Using MACE 0.3.16 with MACE-MPA-0, we computed the change in volume per atom and distance to the site's neighbours of 9 point defects in crystals that contain nitrogen. The table gives the values.

```
crystal    crystal structure                                         defect  change in volume (%)  mean distance to neighbours (Å)
Si3N4                 P6_3/m                     Se-doped, cell of 28 atoms                   5.9                             2.20
AlIn5N6                 P3m1                     Se-doped, cell of 36 atoms                   3.6                             2.61
SiGeN2O                   Cm                                       16.7% Bi                   2.9                             2.23
InAlN2                  P3m1  25% O, +1% biaxial strain in the (0001) plane                   2.4                             2.18
TiMoN2                   P-6                                       16.7% Hf                   2.4                             2.15
SrSi6N8                 Imm2                      O-doped, cell of 30 atoms                   1.2                             1.85
MoN                 P6_3/mmc                     Hf-doped, cell of 72 atoms                   0.7                             2.22
AlGaIn2N4                I-4                     Zn-doped, cell of 32 atoms                   0.5                             2.06
Ga3InN4                   Pm                                       8.33% Si                  -1.2                             1.80
```

At the top of the range for change in volume per atom was Se-doped Si3N4 with 5.9 %. At the bottom was Ga3InN4 with 8.33% Si with -1.2 %. Crystals with a larger change in volume per atom mostly had a larger distance to the site's neighbours as well, though not in every case. Comparing TiMoN2 with 16.7% Hf with Hf-doped MoN gave an exception. TiMoN2 with 16.7% Hf had a larger change in volume per atom, 2.4 % against 0.7 %, and still a distance to the site's neighbours that was smaller, 2.15 Å against 2.22 Å.